For 9 films with (001) faces that contain silicon, the mean nearest-neighbour distance, density of states near the Fermi level, surface energy and work function were calculated with PBEsol using Quantum ESPRESSO 7.5, and the results are given in the table.

```
crystal        crystal structure    film  mean nearest-neighbour distance (Å)  DOS within 0.2 eV of the Fermi level (states/eV per atom)  surface energy (J/m²)  work function (eV)
CaSi(001)                   Cmcm   5.8 Å                                 2.72                                                       1.10                  1.034                 3.5
Ru2Si(001)                  Pnma  14.8 Å                                 2.42                                                       0.83                  2.700                 4.7
Fe2SiGe(001)                P2_1   4.5 Å                                 2.30                                                       0.72                  2.079                 4.6
LaMnSi2(001)                Cmcm   8.0 Å                                 2.51                                                       0.64                  1.561                 3.7
Ta2WSi6(001)                C222  13.0 Å                                 2.54                                                       0.60                  2.484                 4.1
CoNi2Si6(001)               Immm   5.7 Å                                 2.30                                                       0.54                  1.728                 5.0
HfTiSi4(001)                P2/c  12.1 Å                                 2.52                                                       0.48                  2.018                 4.7
BaPtSi(001)                P2_13   6.6 Å                                 2.56                                                       0.46                  1.087                 3.2
IrSi(001)                   Pnma  12.6 Å                                 2.39                                                       0.44                  2.499                 4.9
```

The largest work function in the table is found for CoNi2Si6(001) (5.0 eV), and the smallest work function for BaPtSi(001) (3.2 eV). An inverse relation between work function and mean nearest-neighbour distance is seen: the crystals with a larger work function mostly show a smaller mean nearest-neighbour distance. The tendency does not hold for Ru2Si(001) and Fe2SiGe(001). With a work function of 4.7 eV, Ru2Si(001) exceeds Fe2SiGe(001) (4.6 eV), but its mean nearest-neighbour distance, 2.42 Å, is larger than that of Fe2SiGe(001), 2.30 Å.